**Electron affinity and ionisation energy of films with (010) faces, calculated**

We calculated electron affinity and ionisation energy for 20 films with (010) faces. The runs used PBE0@PBE in GPAW 26.7.0. Results are in the table. Before these calculations, the structures were relaxed with PBE.

| crystal | crystal structure | film | electron affinity (eV) | ionisation energy (eV) |
|---|---|---|---|---|
| YF3(010) | Pnma | 6.9 Å | 1.2 | 11.332 |
| GeO2(010) | Pbcn | 5.4 Å | 5.6 | 9.507 |
| SiGeO4(010) | Cmmm | 9.3 Å | 4.8 | 9.313 |
| HfSiO4(010) | Cmmm | 13.1 Å | 4.7 | 8.911 |
| YTaO4(010) | C2/c | 16.6 Å | 2.5 | 8.745 |
| Ca2ClF3(010) | – | 8 Å, Cl at the surface | 2.4 | 8.224 |
| TaNbO5(010) | Cm | 7.7 Å | 3.0 | 8.098 |
| HfSnO4(010) | P2_1/m | 5.2 Å | 3.9 | 7.788 |
| Ta2O5(010) | Cmmm | 6.6 Å | 2.8 | 7.244 |
| LiInSe2(010) | Pna2_1 | 4.3 Å | 3.4 | 7.242 |
| Cd4SeS3(010) | Cm | 4.2 Å | 3.2 | 7.122 |
| GaAlN2(010) | Cm | 7.9 Å | 2.9 | 6.985 |
| Mg2ZnO3(010) | Immm | 4.3 Å | 2.2 | 6.846 |
| Zn2CdSe3(010) | Imm2 | 12.5 Å | 3.9 | 6.749 |
| Mg2CdO3(010) | Immm | 9.0 Å | 2.7 | 6.627 |
| Si2P2O(010) | Cmc2_1 | 9.5 Å | 3.5 | 6.019 |
| Sr2HfO4(010) | Pbam | 15.5 Å | 0.9 | 5.903 |
| Ga3SbAsP(010) | Cm | 6.2 Å | 4.1 | 5.686 |
| Na2Te(010) | Pnma | 7.2 Å | 2.5 | 5.483 |
| BaGa2As2(010) | P2_1/c | 20.2 Å | 3.1 | 4.851 |

YF3(010) has the highest ionisation energy in the table, at 11.332 eV. BaGa2As2(010) has the lowest, at 4.851 eV. Knowing the electron affinity of a crystal in this table does not help predict its ionisation energy.